Calculated band gaps for crystals that contain tin

What follows are calculated band gaps for 11 crystals that contain tin. I did the calculations in GPAW at the PBE level. The structures themselves come from an earlier relaxation with PBEsol. Keep in mind that the mean atomic mass is not a computed result. It is fixed by the composition.

```
crystal             band gap (eV)  mean atomic mass (u)
Si2GeSnO8 (P3)                3.0                 31.29
Hf3SnO8 (P-4m2)               2.7                 65.18
TiSn3O8 (P3m1)                2.4                 44.33
Na2ZnSnO4 (C222_1)            1.8                 36.76
ZnHgSnSe2S2 (C2)              0.9                 86.68
BeSnO2 (I-42d)                0.6                 39.93
Hf2NiPtSn2 (R3m)              0.6                141.36
Sn3TeSe3S2 (R3)               0.4                 87.20
AgAuSn (I4mm)                 0.0                141.18
AgSnAs (P4_2/mmc)             0.0                100.50
Hg3Pt3Sn2 (Pm)                0.0                178.05
```

Where the mean atomic mass is higher, the band gap is mostly smaller. I'd point out Hf3SnO8 and Na2ZnSnO4 as a counterexample. Hf3SnO8 has a mean atomic mass of 65.18 u and Na2ZnSnO4 one of 36.76 u, while their band gaps are 2.7 eV and 1.8 eV, so the band gap of Hf3SnO8 is larger. Among the 5 crystals that contain oxygen, the mean band gap is 2.1 eV, compared with 0.3 eV for the remaining ones.